For this exercise we calculated the work function and surface energy of 10 films with (110) faces with PBE, using VASP, and collected the results in the table.

| crystal | crystal structure | film | work function (eV) | surface energy (J/m²) |
|---|---|---|---|---|
| CoNi3B2(110) | Fmm2 | 7.3 Å | 4.80 | 2.37 |
| CoPt(110) | P4/mmm | 3.8 Å | 5.13 | 2.09 |
| ScNbSi2(110) | Pmn2_1 | 9.8 Å | 4.05 | 1.74 |
| Ga2Ni3Sb2(110) | C2/m | 7.3 Å | 4.41 | 0.98 |
| Zr2HfTi2N5(110) | I4/mmm | 6.7 Å | 2.45 | 1.27 |
| Al2CoRu(110) | Heusler | 6.2 Å | 4.74 | 2.25 |
| HfSi2(110) | Cmcm | 14.3 Å | 3.22 | 1.83 |
| BeFeNi2(110) | P4/mmm | 3.6 Å | 4.75 | 2.32 |
| NbN(110) | zinc blende | 13.5 Å | 4.04 | 0.29 |
| Ca(110) | fcc | 5.9 Å | 2.79 | 0.53 |

In most cases, the crystal with the higher surface energy also has the larger work function. A counterexample is found in Zr2HfTi2N5(110) and NbN(110): 1.27 J/m² against 0.29 J/m² in surface energy, so Zr2HfTi2N5(110) has the higher surface energy, but 2.45 eV against 4.04 eV in work function, so its work function is smaller. One more exception: the surface energy is higher for HfSi2(110) (1.83 J/m²) than for Ga2Ni3Sb2(110) (0.98 J/m²), but the work function of HfSi2(110), 3.22 eV, is smaller than the 4.41 eV found for Ga2Ni3Sb2(110). Averaged over the 3 crystals that contain cobalt, the work function is 4.89 eV. For the remaining crystals the average is 3.67 eV. The work function is largest for CoPt(110), at 5.13 eV, and smallest for Zr2HfTi2N5(110), at 2.45 eV.